Below are the lattice parameter a and minimum optical phonon frequency of 7 crystals of space group Pmmm that contain rhodium, as calculated using SevenNet-0 in SevenNet.

```
crystal    a (Å)  min. optical phonon at Γ (cm⁻¹)
AlRhRu    2.8380                             -137
MnZnNiRh  3.0985                               72
PtRhO4    3.1858                              -40
InCuAgRh  3.9530                               88
MnGaNiRh  3.4435                               90
AlRhMo    2.8373                              -99
AlCoRh    2.8643                              -79
```

- MnGaNiRh shows the highest minimum optical phonon frequency in the table, at 90 cm⁻¹, whilst AlRhRu shows the lowest, at -137 cm⁻¹.
- The data suggest that the lattice parameter a is generally larger for crystals with a higher minimum optical phonon frequency.
- This does not hold for every pair. MnZnNiRh has the higher minimum optical phonon frequency (72 cm⁻¹ against -40 cm⁻¹ for PtRhO4), yet its lattice parameter a is smaller: 3.0985 Å against 3.1858 Å.
- The 3 crystals that contain aluminium have a mean minimum optical phonon frequency of -105 cm⁻¹, against 52 cm⁻¹ for the remainder.

A negative figure in the phonon frequency column marks an imaginary frequency. It follows that the structure is not stable in its present form. Whether each of these crystals can actually be prepared is not shown by such calculations, and some of them are purely hypothetical.